### Formation energy and lattice parameter a of crystals of space group Fm-3m

Below are 8 crystals of space group Fm-3m. For each, the formation energy and lattice parameter a are given. The values come from PBEsol+D3 calculations in SIESTA.

```
crystal	formation energy (eV/atom)	a (Å)
Rb2NaAlF6	-3.37	8.237
Rb2KAlF6	-3.36	8.604
Rb2SnF6	-2.84	8.634
Rb2AlAuF6	-2.72	8.524
KLaSn2O6	-2.23	8.134
Rb2SnCl6	-1.79	10.069
Rb2SnBr6	-1.64	10.599
K6I3N	-1.03	11.743
```

There is a positive tendency. Where the formation energy is higher, the lattice parameter a is mostly larger too. An exception: KLaSn2O6 has a higher formation energy than Rb2KAlF6 (-2.23 eV/atom against -3.36 eV/atom). Its lattice parameter a is smaller all the same (8.134 Å against 8.604 Å). The formation energy increases step by step in Rb2SnF6 -2.84 eV/atom, Rb2SnCl6 -1.79 eV/atom, Rb2SnBr6 -1.64 eV/atom. Only one element changes, down the group.